For each of 7 crystals that contain iodine, the workflow calculated the static permittivity and Poisson's ratio with PBE, using Quantum ESPRESSO. The results are collected in the following table.

```
crystal          static relative permittivity  Poisson's ratio
BaI2 (fluorite)                           9.4           0.3433
LiI (wurtzite)                            5.2           0.3385
KI (rock salt)                            5.9           0.2762
Cd4P6ICl (C2)                            17.0           0.2651
NaLi3I4 (Pm-3m)                          55.2           0.2504
LiI (rock salt)                          21.2           0.2405
Ca3PI3 (Pm-3m)                           27.2           0.2393
```

The two properties tend to move in opposite directions: where the static permittivity is higher, the Poisson's ratio is usually lower. The comparison between BaI2 and LiI (wurtzite) departs from this pattern, since BaI2 has the higher static permittivity, 9.4 against 5.2, while its Poisson's ratio is higher, 0.3433 against 0.3385. Of the crystals in the table, BaI2 has the highest Poisson's ratio, at 0.3433, and Ca3PI3 the lowest Poisson's ratio, at 0.2393.